## Work function and density of states near the Fermi level for a set of films with (0001) faces

The table below lists the work function and density of states near the Fermi level of 20 films with (0001) faces, all calculated with LDA in GPAW. The crystal structures had already been relaxed with PBE before these calculations were done.

| crystal | crystal structure | film | work function (eV) | DOS within 0.2 eV of the Fermi level (states/eV per atom) |
|---|---|---|---|---|
| Zr(0001) | P6/mmm | 14.7 Å | 3.684 | 1.187 |
| CoCu2(0001) | – | 13 Å, Cu at the surface | 4.794 | 0.960 |
| CoCuAu(0001) | – | 13 Å, Au at the surface | 4.971 | 0.991 |
| NbSi2(0001) | P6_422 | 11.0 Å | 4.316 | 0.789 |
| LuHf(0001) | – | 11 Å, Hf at the surface | 4.189 | 2.041 |
| Pt2Rh(0001) | – | 14 Å, Pt at the surface | 5.991 | 2.065 |
| FeCoPt(0001) | – | 12 Å, Pt at the surface | 5.482 | 0.862 |
| In2Tl3(0001) | – | 14 Å, In at the surface | 4.031 | 0.560 |
| Tl(0001) | – | 14 Å, Tl at the surface | 3.848 | 0.535 |
| NbGe2(0001) | P6_222 | 11.4 Å | 4.523 | 0.792 |
| MgCoCu(0001) | – | 13 Å, Mg at the surface | 4.383 | 0.852 |
| LuY(0001) | – | 11 Å, Y at the surface | 3.490 | 2.269 |
| Hf3Sb(0001) | P6_3/mmc | 5.2 Å | 4.312 | 1.138 |
| Au(0001) | hcp | 21.9 Å | 5.210 | 0.261 |
| Sn(0001) | P6_3/mmc | 7.7 Å, H-capped | 4.802 | 0.029 |
| AuPtRh(0001) | – | 14 Å, Au at the surface | 5.415 | 1.598 |
| Ag(0001) | – | 7 Å, Ag at the surface | 4.872 | 0.304 |
| CoCuAg(0001) | – | 13 Å, Ag at the surface | 5.303 | 0.907 |
| In3Pd2(0001) | P-3m1 | 16.9 Å | 4.420 | 0.393 |
| Ti(0001) | hcp | 4.6 Å | 4.419 | 2.053 |

No clear trend links the density of states near the Fermi level to the work function in this set of results.